This table gathers calculated values of the mean nearest-neighbour distance and density of states near the Fermi level for 12 crystals of four elements. All of them come from PBEsol calculations run in VASP 6.6.1.

```
crystal       structure  mean nearest-neighbour distance (Å)  DOS within 0.2 eV of the Fermi level (states/eV per atom)
BaFe2SbP           I4mm                                 2.47                                                      0.693
SrCaRu2O6        P4/mmm                                 2.10                                                      0.572
Hf2Ni2Si3Ge          Pm                                 2.44                                                      0.506
ZrTiTa2Si4           Pm                                 2.51                                                      0.477
InSbTe2Se          Imm2                                 2.96                                                      0.418
TiNb2MoN4         P-3m1                                 2.18                                                      0.408
In2Ag2Au3Sn3       C2/m                                 2.79                                                      0.365
Ti2TaC2N           I4mm                                 2.12                                                      0.341
CoPt3Si2Ge2          Pm                                 2.39                                                      0.292
NiPt3Si2Ge2          Pm                                 2.39                                                      0.281
Al4CuAgPt2         Cmmm                                 2.62                                                      0.260
BaSrNb2O6        P4/mmm                                 2.18                                                      0.247
```

- The values for mean nearest-neighbour distance and density of states near the Fermi level appear unrelated in this table.
- Of the crystals in the table, InSbTe2Se has the largest mean nearest-neighbour distance, at 2.96 Å, and SrCaRu2O6 the smallest mean nearest-neighbour distance, at 2.10 Å.
- For BaFe2SbP and Hf2Ni2Si3Ge, the mean nearest-neighbour distance is almost equal, at 2.47 Å and 2.44 Å, whereas the density of states near the Fermi level is clearly different, at 0.693 states/eV per atom and 0.506 states/eV per atom.